### Data brief: longitudinal speed of sound, density and estimated Vickers hardness of crystals that contain gallium

Using PBEsol in VASP 6.6.1, the longitudinal speed of sound, density and estimated Vickers hardness were calculated for 7 crystals that contain gallium, and the results are tabulated below. Calculations of this kind do not show whether all of these crystals can be made, and some exist only on paper.

```json
[
  {"crystal": "Al5GaAsPN4 (P3)", "longitudinal speed of sound (km/s)": 7.850, "density (g/cm³)": 3.7, "estimated Vickers hardness (GPa)": 10.7},
  {"crystal": "Al4GaInAs6 (C222)", "longitudinal speed of sound (km/s)": 5.230, "density (g/cm³)": 4.3, "estimated Vickers hardness (GPa)": 5.6},
  {"crystal": "AlGa3SbAs3 (Pmm2)", "longitudinal speed of sound (km/s)": 4.832, "density (g/cm³)": 5.0, "estimated Vickers hardness (GPa)": 5.9},
  {"crystal": "GaInAsP (R3m)", "longitudinal speed of sound (km/s)": 4.808, "density (g/cm³)": 5.0, "estimated Vickers hardness (GPa)": 5.5},
  {"crystal": "AlGa2SbAs2 (P3m1)", "longitudinal speed of sound (km/s)": 4.655, "density (g/cm³)": 4.9, "estimated Vickers hardness (GPa)": 5.4},
  {"crystal": "Ga3In2Sb5 (I-4m2)", "longitudinal speed of sound (km/s)": 3.797, "density (g/cm³)": 5.6, "estimated Vickers hardness (GPa)": 3.8},
  {"crystal": "GaIn3Sb3P (Pm)", "longitudinal speed of sound (km/s)": 3.768, "density (g/cm³)": 5.5, "estimated Vickers hardness (GPa)": 3.3}
]
```

On the whole, the density falls as the longitudinal speed of sound rises. For AlGa3SbAs3 and AlGa2SbAs2 the order is different: AlGa3SbAs3 has the higher longitudinal speed of sound (4.832 km/s versus 4.655 km/s), while its density (5.0 g/cm³) is higher than that of AlGa2SbAs2 (4.9 g/cm³). Ga3In2Sb5 has the highest density (5.6 g/cm³), while Al5GaAsPN4 has the lowest density (3.7 g/cm³).